Each row is one of 13 crystals of space group P3m1 that contain nitrogen, with its calculated volume per atom, formation energy, minimum direct gap and density. The method was LDA, and the program was VASP 6.6.1.

| crystal | volume per atom (Å³) | formation energy (eV/atom) | minimum direct gap (eV) | density (g/cm³) |
|---|---|---|---|---|
| YGaBiN3 | 13.1 | −0.53 | 0.486 | 8.67 |
| YInAsN | 21.8 | −0.85 | 0.767 | 5.58 |
| ZnSiN2 | 10.2 | −0.80 | 0.935 | 4.94 |
| Ga2InBN4 | 10.7 | −0.45 | 1.055 | 6.22 |
| Y2Al3GaN6 | 10.3 | −1.36 | 1.134 | 5.57 |
| HfCdN2 | 13.1 | −1.09 | 1.292 | 10.12 |
| MgTiN2 | 10.6 | −1.53 | 1.772 | 3.94 |
| YScInN3 | 12.4 | −1.44 | 1.932 | 6.50 |
| ScAl2BN4 | 10.1 | −1.38 | 1.951 | 3.42 |
| ScGaN2 | 12.5 | −1.31 | 2.445 | 4.75 |
| YAl4GaN6 | 11.5 | −1.47 | 2.581 | 4.24 |
| MgZrN2 | 12.3 | −1.64 | 2.913 | 4.84 |
| ScAl4GaN6 | 11.0 | −1.57 | 2.970 | 3.86 |

At the top for formation energy stands Ga2InBN4, with −0.45 eV/atom. At the bottom stands MgZrN2, with −1.64 eV/atom. Crystals with a higher formation energy tend to have a smaller minimum direct gap. Compare ScGaN2 with MgTiN2. The formation energy is −1.31 eV/atom for ScGaN2 and −1.53 eV/atom for MgTiN2. The minimum direct gap is 2.445 eV and 1.772 eV. So ScGaN2 has the higher formation energy and yet the larger minimum direct gap.